I used VASP with optB88-vdW to calculate the energy above the bulk and mean nearest-neighbour distance for 7 single layers. The table gives the values I obtained.

<table>
<tr><th>crystal</th><th>energy above the bulk (J/m²)</th><th>mean nearest-neighbour distance (Å)</th></tr>
<tr><td>GeSb2Te4</td><td>0.41</td><td>2.999</td></tr>
<tr><td>SnBiSbTe4</td><td>0.37</td><td>3.109</td></tr>
<tr><td>ZrS2</td><td>0.36</td><td>2.574</td></tr>
<tr><td>HfS2</td><td>0.36</td><td>2.551</td></tr>
<tr><td>HfSeS</td><td>0.36</td><td>2.595</td></tr>
<tr><td>ZrAsBr</td><td>0.36</td><td>2.707</td></tr>
<tr><td>SiSeS</td><td>0.35</td><td>2.396</td></tr>
</table>

- In general I found that a larger mean nearest-neighbour distance goes together with a higher energy above the bulk, but not in every case.
- For SnBiSbTe4 and GeSb2Te4, the relation is reversed. The mean nearest-neighbour distance of SnBiSbTe4 is larger (3.109 Å against 2.999 Å), but its energy above the bulk is lower (0.37 J/m² against 0.41 J/m²).
- I found the largest mean nearest-neighbour distance for SnBiSbTe4, at 3.109 Å, while the smallest belongs to SiSeS, at 2.396 Å.